Calculated elastic constant C33 and elastic constant C12 for crystals that contain zinc

This table lists the elastic constant C33 and elastic constant C12 of 8 crystals that contain zinc. The values were calculated with PBEsol in VASP.

| crystal | structure | C33 (GPa) | C12 (GPa) |
|---|---|---|---|
| ZnCu2GeSe4 | I-42m | 93 | 57 |
| MgZn2BeTe4 | P3m1 | 100 | 34 |
| Zn3CdSe2S2 | R3m | 121 | 48 |
| ZnBeCdSe3 | P3m1 | 129 | 42 |
| Zn2HgS3 | P3m1 | 132 | 49 |
| Zn2GeO4 | I-42d | 144 | 102 |
| Zn3Pd | P-6m2 | 194 | 90 |
| Zn3CdO4 | R-3m | 278 | 138 |

The table spans values of the elastic constant C12 from 34 GPa to 138 GPa. The top value is found for Zn3CdO4. The bottom value is found for MgZn2BeTe4. In most cases, a higher elastic constant C33 goes with a higher elastic constant C12. One exception can be seen when ZnBeCdSe3 is compared with ZnCu2GeSe4. ZnBeCdSe3 has the higher elastic constant C33, 129 GPa against 93 GPa. But its elastic constant C12 is lower, 42 GPa against 57 GPa.